Calculated lattice parameter a, formation energy and density for crystals of space group P31m that contain nitrogen

Using MACE at the MACE-MPA-0 level, we have calculated the lattice parameter a, formation energy and density of 9 crystals of space group P31m that contain nitrogen, and the table below sets them side by side. Unlike the other columns, the mean atomic mass is not calculated but simply read off from the formula.

\begin{tabular}{lrrrr}
\hline
crystal & a (Å) & mean atomic mass (u) & formation energy (eV/atom) & density (g/cm³) \\
\hline
B6P5N & 5.441 & 19.5 & -0.3297 & 2.90 \\
Al2GaB3N6 & 4.990 & 20.0 & -0.7873 & 3.94 \\
Sc3Al3GaB5N12 & 5.174 & 21.2 & -0.9128 & 3.70 \\
B6As2PN3 & 5.111 & 24.0 & -0.0218 & 4.12 \\
Al2Ga3SbAs3N3 & 6.328 & 54.3 & -0.1461 & 5.04 \\
In6P5N & 7.101 & 71.5 & -0.1456 & 4.89 \\
In6As5N & 7.317 & 89.8 & -0.1665 & 5.58 \\
ZrTaN & 5.457 & 95.4 & -1.0547 & 10.77 \\
In6Sb5N & 7.749 & 109.3 & -0.0389 & 5.78 \\
\hline
\end{tabular}

The lattice parameter a ranges from 4.990 Å for Al2GaB3N6 up to 7.749 Å for In6Sb5N. On the whole, crystals with a larger lattice parameter a also tend to have a higher mean atomic mass, although the trend is not without exceptions.

B6P5N is one case that doesn't fit. Its lattice parameter a of 5.441 Å is larger than the 5.111 Å of B6As2PN3. Its mean atomic mass of 19.5 u is lower than the 24.0 u of B6As2PN3. The crystals In6P5N and ZrTaN also go against the tendency. With 7.101 Å against 5.457 Å, In6P5N has the larger lattice parameter a of the two, but its mean atomic mass (71.5 u) is lower than the 95.4 u of ZrTaN. Consider In6P5N 7.101 Å, In6As5N 7.317 Å, In6Sb5N 7.749 Å. Here one element moves down its group of the periodic table, and the lattice parameter a grows steadily from one member to the next.